Using VASP 6.6.1 with G0W0@PBE, band gaps were computed for 15 crystals that contain aluminium, and these values make up the table below. All geometries come from an earlier relaxation with PBEsol. Unlike the other columns, the mean atomic mass comes from the chemical formula, not from the calculations.

| crystal | structure | band gap (eV) | mean atomic mass (u) |
|---|---|---|---|
| AlBN2 | R3m | 4.60 | 16.5 |
| AlN | P6_3/mmc | 4.95 | 20.5 |
| ScAlN2 | R3m | 4.11 | 25.0 |
| AlGaF6 | R-3 | 10.68 | 26.3 |
| YAlO3 | R32 | 6.13 | 32.8 |
| YScAlN3 | Imm2 | 1.41 | 33.8 |
| AlGa2N3 | P-3m1 | 2.68 | 34.7 |
| RbAlO2 | Fd-3m | 5.74 | 36.1 |
| Ga3AlN4 | Pm-3m | 1.97 | 36.5 |
| Al3InP4 | P-43m | 2.30 | 40.0 |
| Al3SbP2 | I-4m2 | 1.67 | 44.1 |
| Al2Ga3InP6 | P-4m2 | 1.98 | 47.0 |
| Al4Sb3P | P-4m2 | 1.38 | 63.0 |
| Al2InAs3 | P3m1 | 1.57 | 65.6 |
| Al2InSb2As | I-4m2 | 1.02 | 81.2 |

If the rows are compared pairwise, the one with the larger band gap usually has the lower mean atomic mass. Al3InP4 runs against this trend. Its band gap is larger than that of YScAlN3 (2.30 eV against 1.41 eV), yet its mean atomic mass is higher (40.0 u against 33.8 u). At the top of the range stands AlGaF6, with a band gap of 10.68 eV. At the bottom stands Al2InSb2As, with 1.02 eV. The 3 crystals that contain antimony have a mean band gap of 1.36 eV. The others average 4.01 eV.